### Calculated minimum optical phonon frequency, maximum zone-centre phonon frequency without LO shift and formation energy for crystals of space group Imm2 that contain phosphorus

This page collects the calculated minimum optical phonon frequency, maximum zone-centre phonon frequency without LO shift and formation energy of 18 crystals of space group Imm2 that contain phosphorus, obtained with PET-OMAD-S in UPET 0.3.1.

| crystal | min. optical phonon at Γ (cm⁻¹) | max. phonon at Γ, no LO shift (cm⁻¹) | formation energy (eV/atom) |
|---|---|---|---|
| Al2Ga2InP5 | 59.1 | 452.4 | −0.42 |
| AlGaInP3 | 67.9 | 421.6 | −0.38 |
| Ga3In2P5 | 56.9 | 359.4 | −0.31 |
| Ga2In3As2P3 | 42.9 | 337.1 | −0.24 |
| Ga3AsPN | 74.4 | 453.1 | −0.23 |
| Al2InAsP2 | 75.2 | 426.0 | −0.40 |
| Nb6AsP5 | 118.3 | 390.6 | −1.04 |
| GaIn2AsP2 | 57.1 | 328.0 | −0.25 |
| Ta2AsP | 125.4 | 382.4 | −0.81 |
| In5Sb2P3 | 31.7 | 323.0 | −0.12 |
| Al2In3Sb3P2 | 32.2 | 362.1 | −0.15 |
| Al2GaP2N | 130.6 | 683.3 | −0.58 |
| B5P3N2 | 238.4 | 962.6 | −0.44 |
| In3SbAsP | 42.0 | 286.4 | −0.13 |
| Al3As2P | 87.0 | 413.1 | −0.47 |
| In3As2P | 52.3 | 309.1 | −0.20 |
| In2BAsP2 | 69.6 | 697.4 | −0.07 |
| Ga5Bi3P2 | 28.2 | 328.0 | −0.06 |

At 238.4 cm⁻¹, the minimum optical phonon frequency of B5P3N2 is the highest in the table. At 28.2 cm⁻¹, that of Ga5Bi3P2 is the lowest. Minimum optical phonon frequency and formation energy mostly run opposite: a higher minimum optical phonon frequency usually comes with a lower formation energy. Not all crystals follow this. In2BAsP2 has a higher minimum optical phonon frequency than Ga2In3As2P3 (69.6 cm⁻¹ against 42.9 cm⁻¹) but a higher formation energy (−0.07 eV/atom against −0.24 eV/atom). Ga3AsPN and Al2Ga2InP5 are another exception: Ga3AsPN has the higher minimum optical phonon frequency (74.4 cm⁻¹ against 59.1 cm⁻¹), but its formation energy is higher (−0.23 eV/atom against −0.42 eV/atom). The 3 crystals that contain nitrogen have a mean minimum optical phonon frequency of 147.8 cm⁻¹, the others one of 63.1 cm⁻¹.